We calculated the volume per atom, formation energy and band gap of 7 crystals of space group C2/m that contain tin with HSE06, using the unnamed plane-wave code, and collected the results in the table.

| crystal | volume per atom (Å³) | formation energy (eV/atom) | band gap (eV) |
|---|---|---|---|
| NiCuPd2Sn4 | 18.9 | -0.3943 | 0.00 |
| NiCuAu2Sn4 | 20.1 | -0.1668 | 0.00 |
| CaCu2Sn2 | 21.5 | -0.3443 | 0.00 |
| CdSn5S6 | 24.3 | -0.3946 | 0.57 |
| Sn5PbTe6 | 32.5 | -0.3045 | 0.38 |
| SnPb3Te4 | 34.0 | -0.4184 | 0.87 |
| Sn2Te5 | 36.6 | -0.0964 | 0.94 |

Take the 3 crystals that contain copper. Their mean band gap is 0.00 eV, against 0.69 eV for the others. Crystals with a larger band gap mostly have a larger volume per atom as well. Sn5PbTe6 and CdSn5S6 break the rule: CdSn5S6 has a larger band gap (0.57 eV against 0.38 eV) and still a smaller volume per atom (24.3 Å³ against 32.5 Å³).